Log entry: band gap and effective hole mass of crystals of three elements

For 10 crystals of three elements I ran PBE+D3(BJ) calculations in CP2K to get the band gap and effective hole mass. The values are in the table. I took the mean atomic mass from the formula, not from the calculations.

<table>
<tr><th>crystal</th><th>structure</th><th>mean atomic mass (u)</th><th>band gap (eV)</th><th>hole mass (mₑ)</th></tr>
<tr><td>Al2GaAs3</td><td>I-4m2</td><td>58.08</td><td>1.269</td><td>0.184</td></tr>
<tr><td>Zn3Te2Se</td><td>P3m1</td><td>88.39</td><td>0.587</td><td>0.213</td></tr>
<tr><td>Al4AsP3</td><td>Amm2</td><td>34.47</td><td>1.361</td><td>0.313</td></tr>
<tr><td>AlBiSe3</td><td>R3c</td><td>94.58</td><td>0.922</td><td>0.437</td></tr>
<tr><td>SrIF</td><td>P4/nmm</td><td>77.84</td><td>4.410</td><td>0.873</td></tr>
<tr><td>K3LiI4</td><td>Pm-3m</td><td>78.98</td><td>3.483</td><td>0.921</td></tr>
<tr><td>La4Te3S3</td><td>R3m</td><td>103.46</td><td>0.836</td><td>1.073</td></tr>
<tr><td>MgAl2S4</td><td>R-3m</td><td>29.50</td><td>1.995</td><td>1.251</td></tr>
<tr><td>K4AsF</td><td>R-3m</td><td>41.72</td><td>0.421</td><td>1.357</td></tr>
<tr><td>AgAuF4</td><td>I4/mcm</td><td>63.47</td><td>0.937</td><td>3.059</td></tr>
</table>

Sorting by the effective hole mass does not bring the mean atomic mass into any recognisable order. The effective hole mass of AgAuF4, 3.059 mₑ, is the largest effective hole mass here, while that of Al2GaAs3, 0.184 mₑ, is the smallest effective hole mass. I split the table: the 3 crystals that contain fluorine average 1.763 mₑ in effective hole mass, the remaining ones 0.627 mₑ.